### Calculated volume per atom and minimum direct gap for crystals that contain tin

In this example, VASP 6.6.1 and AM05 were used to calculate the volume per atom and minimum direct gap for 10 crystals that contain tin, and the results are collected in the table below. Unlike the other columns, the mean atomic mass comes from the formula alone, not from the calculations.

| crystal | structure | volume per atom (Å³) | minimum direct gap (eV) | mean atomic mass (u) |
|---|---|---|---|---|
| Ge3SnTe4 | C2/m | 27.159 | 0.225 | 105.88 |
| HfSnSO2 | P4/mmm | 16.870 | 0.664 | 72.25 |
| MoSn2 | P6_222 | 19.043 | 0.346 | 111.12 |
| BaZr2SnO6 | Pmm2 | 14.588 | 2.893 | 53.45 |
| CdSnO3 | Pnma | 12.229 | 0.880 | 55.82 |
| Ge3SnTe4 | Cm | 27.603 | 0.349 | 105.88 |
| SrHf2SnO6 | P4/mmm | 13.757 | 2.854 | 65.93 |
| BaSnO3 | cubic perovskite | 14.195 | 1.213 | 60.81 |
| BaZrTiSnO6 | P4mm | 13.889 | 1.992 | 49.11 |
| Ba2TiSnO6 | Fm-3m | 13.308 | 2.986 | 53.72 |

Next, compare mean atomic mass and minimum direct gap. In this table, a higher mean atomic mass usually goes along with a smaller minimum direct gap. Exceptions do occur, such as SrHf2SnO6 compared with CdSnO3. With 65.93 u against 55.82 u, SrHf2SnO6 has the higher mean atomic mass, but its minimum direct gap (2.854 eV) is larger than that of CdSnO3 (0.880 eV). Of the crystals listed, 7 contain oxygen. Their mean minimum direct gap is 1.926 eV, while the others have a mean of 0.307 eV.